## Results for point defects in crystals that contain magnesium, gap between filled and empty levels, change in volume per atom, maximum atomic spin moment and distance to the site's neighbours

Below are the gap between filled and empty levels, change in volume per atom, maximum atomic spin moment and distance to the site's neighbours for 11 point defects in crystals that contain magnesium, calculated with r2SCAN as implemented in the unnamed code.

| crystal | crystal structure | defect | gap between filled and empty levels (eV) | change in volume (%) | max. spin moment of an atom (μB) | mean distance to neighbours (Å) |
|---|---|---|---|---|---|---|
| MgZn2Te3 | Imm2 | Bi-doped, cell of 30 atoms | 0.8 | 3.33 | 0.3 | 3.13 |
| La2MgMnO6 | R-3 | Ca-doped, cell of 40 atoms | 2.7 | 2.91 | 2.6 | 2.18 |
| MgO | rock salt | Pt-doped, cell of 54 atoms | 1.7 | 1.55 | 1.3 | 2.24 |
| Mg2GaCuSe4 | I-42m | Cl-doped, cell of 40 atoms | 0.4 | 0.95 | 0.3 | 2.70 |
| Mg2PN3 | Cmc2_1 | Ag-doped, cell of 48 atoms | 0.2 | 0.95 | 0.2 | 2.26 |
| Mg3N2 | P6_3/mmc | C-doped, cell of 70 atoms | 0.0 | 0.71 | 0.5 | 2.09 |
| MgGeN2 | Pna2_1 | Ga-doped, cell of 32 atoms | 0.0 | 0.64 | 0.2 | 1.93 |
| MgZnO2 | P3m1 | 5.56% N | 0.8 | 0.34 | 0.6 | 2.00 |
| MgSe | R3m | P-doped, cell of 24 atoms | 0.0 | -0.13 | 0.5 | 2.56 |
| MgWO4 | P2/c | 25% Cu | 0.5 | -0.18 | 0.7 | 2.08 |
| MgSiO3 | C2/c | B-doped, cell of 40 atoms | 0.9 | -2.07 | 0.6 | 1.50 |

The mean maximum atomic spin moment is 1.2 μB over the 5 crystals that contain oxygen and 0.3 μB over the others. There is a general tendency for the maximum atomic spin moment to be larger where the gap between filled and empty levels is larger, with some exceptions. One pair that goes against the trend is Bi-doped MgZn2Te3 and C-doped Mg3N2. The gap between filled and empty levels is 0.8 eV for Bi-doped MgZn2Te3 and 0.0 eV for C-doped Mg3N2, while the maximum atomic spin moment is 0.3 μB and 0.5 μB, so the maximum atomic spin moment of Bi-doped MgZn2Te3 is smaller despite its larger gap between filled and empty levels.